# Data brief: surface energy and mean nearest-neighbour distance of films with (11-20) faces

The table lists the surface energy and mean nearest-neighbour distance of 13 films with (11-20) faces, calculated with SevenNet-0 in SevenNet.

```
crystal,crystal structure,film,surface energy (J/m²),mean nearest-neighbour distance (Å)
Ba2AgAuBi2(11-20),P-6m2,5.0 Å,0.389,2.9400
TiSe(11-20),NiAs type,10.1 Å,0.634,2.5390
AlGaSbAs(11-20),P3m1,4.2 Å,0.348,2.4883
IrRu(11-20),WC type,5.4 Å,2.749,2.4789
MnCo(11-20),WC type,3.7 Å,2.271,2.4237
NiSe(11-20),R3m,14.8 Å,0.272,2.3479
LiCuS(11-20),P6_3/mmc,7.8 Å,0.292,2.2962
CuAgCl2(11-20),P3m1,3.9 Å,0.060,2.2835
Nb2CN(11-20),R-3m,7.8 Å,1.989,2.1347
TiMoC2(11-20),R-3m,4.5 Å,2.986,2.1252
Li2ClF(11-20),P3m1,7.1 Å,0.086,1.9658
AlB2(11-20),P6/mmm,4.5 Å,1.639,1.9069
GeC5(11-20),P3m1,4.1 Å,0.443,1.5345
```

The mean nearest-neighbour distance was largest for Ba2AgAuBi2(11-20), with 2.9400 Å, and smallest for GeC5(11-20), with 1.5345 Å. In this set, the mean nearest-neighbour distance did not follow the surface energy in any clear way.